This table covers 14 crystals of space group C2/m. It gives their minimum direct gap and effective electron mass, calculated with LDA. The program was CP2K 2026.2. Structures: relaxed first with r2SCAN, a separate method. The mean atomic mass is taken directly from the formula.

| crystal | minimum direct gap (eV) | electron mass (mₑ) | mean atomic mass (u) |
|---|---|---|---|
| Mg2P2O7 | 5.656 | 0.46 | 20.23 |
| Sc3Al2N5 | 1.314 | 0.31 | 25.89 |
| Mg2As2O7 | 3.278 | 0.39 | 28.22 |
| Zr2Al2O7 | 3.479 | 1.27 | 31.67 |
| Sc4AlInN6 | 1.558 | 0.40 | 33.81 |
| Mg2Sb2O7 | 2.386 | 0.33 | 36.74 |
| ScIn2BN4 | 0.429 | 0.14 | 42.68 |
| ScAlIn2N4 | 1.695 | 0.19 | 44.70 |
| Sc2AlIn3N6 | 2.336 | 0.22 | 45.45 |
| GaInCu2O4 | 0.608 | 0.45 | 46.95 |
| ScGa2In3N6 | 1.427 | 0.14 | 51.08 |
| YScIn2N4 | 1.862 | 0.20 | 52.44 |
| Mg2Bi2O7 | 0.629 | 0.20 | 52.60 |
| GaInS3 | 0.448 | 0.10 | 56.14 |

Of all entries, Zr2Al2O7 has the largest effective electron mass: 1.27 mₑ. At the other end is GaInS3, with 0.10 mₑ. As a rule, the mean atomic mass is lower where the effective electron mass is larger. The rule is not strict. Compare GaInCu2O4 and Sc3Al2N5. The effective electron mass of GaInCu2O4 is larger: 0.45 mₑ against 0.31 mₑ. But its mean atomic mass is higher: 46.95 u against 25.89 u. The effective electron mass decreases step by step in Mg2P2O7 0.46 mₑ, Mg2As2O7 0.39 mₑ, Mg2Sb2O7 0.33 mₑ, Mg2Bi2O7 0.20 mₑ. Only one element changes, down the group. The mean effective electron mass is 0.52 mₑ for the 6 crystals that contain oxygen, and 0.21 mₑ for the rest.